**Table of formation energy, band gap and mean nearest-neighbour distance for crystals of space group I-42m that contain phosphorus**

This table gathers calculated formation energy, band gap and mean nearest-neighbour distance for 12 crystals of space group I-42m that contain phosphorus. The calculations were done in VASP 6.6.1 with r2SCAN.

\begin{tabular}{lrrr}
\hline
crystal & formation energy (eV/atom) & band gap (eV) & mean nearest-neighbour distance (Å) \\
\hline
Li3PO4 & -2.6333 & 6.9 & 1.70 \\
Ga4AsPN2 & -0.2819 & 0.0 & 2.12 \\
Li3PS4 & -1.0984 & 3.3 & 2.20 \\
Li2AgPSe4 & -0.6608 & 1.6 & 2.35 \\
Al3InP4 & -0.6501 & 2.0 & 2.39 \\
AgAu2PSe4 & -0.0058 & 0.0 & 2.40 \\
Ga4As3P & -0.4711 & 1.3 & 2.40 \\
Al4As3P & -0.6587 & 1.7 & 2.41 \\
Mo3P & -0.3503 & 0.0 & 2.47 \\
In2CdSnP4 & -0.2698 & 0.9 & 2.54 \\
Cu3PTe4 & -0.0440 & 0.0 & 2.54 \\
Au3PTe4 & 0.0589 & 0.0 & 2.64 \\
\hline
\end{tabular}

On the whole, the formation energy goes down as the band gap goes up: where the band gap is larger, the formation energy tends to be lower. The tendency does not hold everywhere. Compare Al3InP4 and Li2AgPSe4: the band gap is 2.0 eV for Al3InP4 and 1.6 eV for Li2AgPSe4, while the formation energy is -0.6501 eV/atom for Al3InP4 and -0.6608 eV/atom for Li2AgPSe4, so the formation energy of Al3InP4 is higher. The tendency does not hold for In2CdSnP4 and Mo3P either. The band gap is larger for In2CdSnP4 (0.9 eV) than for Mo3P (0.0 eV), but the formation energy of In2CdSnP4 is higher, -0.2698 eV/atom as opposed to -0.3503 eV/atom. Not every crystal in this set is necessarily one that can be made. Calculations like these do not settle that question, and some of the entries exist only on paper.